Table of maximum zone-centre phonon frequency without LO shift, elastic constant C33 and Fermi velocity for crystals of space group I4mm

For 6 crystals of space group I4mm, the maximum zone-centre phonon frequency without LO shift, elastic constant C33 and Fermi velocity were calculated with r2SCAN using the unnamed plane-wave code, and the results are collected below.

```
crystal,"max. phonon at Γ, no LO shift (cm⁻¹)",C33 (GPa),mean Fermi velocity (×10⁵ m/s)
TiAlAg,312,161,4.177
TiAlCu,310,185,3.286
TiAlRu,391,217,2.795
TiWGe,292,381,3.464
TiAlIr,379,197,2.596
NbVMo,259,320,4.399
```

NbVMo sits at the bottom of the maximum zone-centre phonon frequency without LO shift range with 259 cm⁻¹, and TiAlRu at the top with 391 cm⁻¹. Across the table, a higher maximum zone-centre phonon frequency without LO shift generally occurs with a lower Fermi velocity. Compared with TiAlCu, TiAlAg has a higher maximum zone-centre phonon frequency without LO shift (312 cm⁻¹ versus 310 cm⁻¹) and yet a higher Fermi velocity (4.177 ×10⁵ m/s versus 3.286 ×10⁵ m/s). TiAlAg and TiAlCu have nearly the same maximum zone-centre phonon frequency without LO shift, 312 cm⁻¹ and 310 cm⁻¹, but their Fermi velocity differs clearly, 4.177 ×10⁵ m/s against 3.286 ×10⁵ m/s.